## A survey of ionisation energy, minimum direct gap and surface energy in films that contain arsenic

For 11 films that contain arsenic, we collect here the ionisation energy, minimum direct gap and surface energy as calculated with PBE using VASP.

| crystal | crystal structure | film | ionisation energy (eV) | minimum direct gap (eV) | surface energy (J/m²) |
|---|---|---|---|---|---|
| LaAsO3(001) | P2_1/m | 12.1 Å | 5.0 | 2.861 | 0.4 |
| Al3Ga2As5(100) | Imm2 | 4.1 Å | 5.5 | 1.823 | 0.5 |
| Al2Ga3As5(100) | Imm2 | 4.1 Å | 5.4 | 1.749 | 0.5 |
| GaAlAs2(11-20) | R3m | 8.1 Å | 5.2 | 1.389 | 0.6 |
| Al2SbAs(100) | P-4m2 | 10.6 Å | 4.9 | 1.023 | 0.6 |
| Al5AsP4(100) | I-4 | 4.4 Å | 5.5 | 1.011 | 1.1 |
| AlGa5As6(010) | Cm | 12.2 Å | 5.0 | 1.007 | 0.6 |
| Al2Ga3SbAs4(010) | Imm2 | 8.3 Å | 4.8 | 0.925 | 0.6 |
| GaIn2As3(100) | Imm2 | 6.4 Å | 4.9 | 0.871 | 0.5 |
| BaGa2As2(010) | P2_1/c | 15.2 Å | 4.1 | 0.747 | 0.7 |
| GaAs(110) | zinc blende | 22.4 Å | 4.9 | 0.540 | 0.6 |

Of all entries, LaAsO3(001) shows the largest minimum direct gap, 2.861 eV, and GaAs(110) the smallest, 0.540 eV. Broadly, crystals with a higher ionisation energy also tend to have a larger minimum direct gap. Still, there are departures from the trend, such as Al5AsP4(100) and LaAsO3(001). Here Al5AsP4(100) has the higher ionisation energy, at 5.5 eV against 5.0 eV, while its minimum direct gap is smaller, at 1.011 eV against 2.861 eV.